LDA calculations in CP2K give the minimum optical phonon frequency and elastic constant C33 shown below for 9 crystals of space group R-3m.

<table>
<tr><th>crystal</th><th>min. optical phonon at Γ (cm⁻¹)</th><th>C33 (GPa)</th></tr>
<tr><td>SnSb2Te2Se2</td><td>37.2</td><td>76.60</td></tr>
<tr><td>GaIn3H12</td><td>43.0</td><td>67.56</td></tr>
<tr><td>Sb2Te3</td><td>52.6</td><td>54.94</td></tr>
<tr><td>Sc2Te2Se</td><td>60.2</td><td>54.44</td></tr>
<tr><td>CdPbSe2</td><td>63.2</td><td>93.20</td></tr>
<tr><td>YInN2</td><td>110.0</td><td>316.47</td></tr>
<tr><td>YAlN2</td><td>170.4</td><td>439.25</td></tr>
<tr><td>ScAlN2</td><td>223.7</td><td>535.93</td></tr>
<tr><td>Ti2CO</td><td>254.2</td><td>447.61</td></tr>
</table>

- Of all entries, Ti2CO has the highest minimum optical phonon frequency, at 254.2 cm⁻¹, and SnSb2Te2Se2 the lowest, at 37.2 cm⁻¹.
- Broadly, a crystal with a higher minimum optical phonon frequency also has a higher elastic constant C33.
- Compared with SnSb2Te2Se2, Sc2Te2Se has a higher minimum optical phonon frequency (60.2 cm⁻¹, 37.2 cm⁻¹) and still a lower elastic constant C33 (54.44 GPa, 76.60 GPa).
- Averaged over the 3 crystals that contain tellurium, the minimum optical phonon frequency is 50.0 cm⁻¹. For the rest it is 144.1 cm⁻¹.